**Work function and density of states near the Fermi level of films with (111) faces**

Below are the work function and density of states near the Fermi level of 9 films with (111) faces, all computed with PBEsol using VASP 6.6.1.

```
crystal         crystal structure                     film  work function (eV)  DOS within 0.2 eV of the Fermi level (states/eV per atom)
ZrHf(111)                       –  10 Å, Hf at the surface                4.46                                                       1.56
AcLaAg2(111)                    –   9 Å, Ag at the surface                3.15                                                       1.43
Ru(111)                       fcc                   10.9 Å                5.06                                                       1.24
ZrHfIr6(111)                    –   9 Å, Zr at the surface                4.88                                                       1.10
ZnPt3(111)                      –   9 Å, Zn at the surface                5.32                                                       0.96
Co(111)                       fcc                    4.0 Å                5.16                                                       0.77
Ni3Bi2As4(111)                  –  10 Å, Bi at the surface                4.01                                                       0.64
AcH2(111)                fluorite                   13.5 Å                2.46                                                       0.33
Au(111)                         –  12 Å, Au at the surface                5.33                                                       0.31
```

No clear trend connects density of states near the Fermi level with work function in this table. Au(111) has the largest work function in the table, 5.33 eV, and AcH2(111) the smallest work function, 2.46 eV.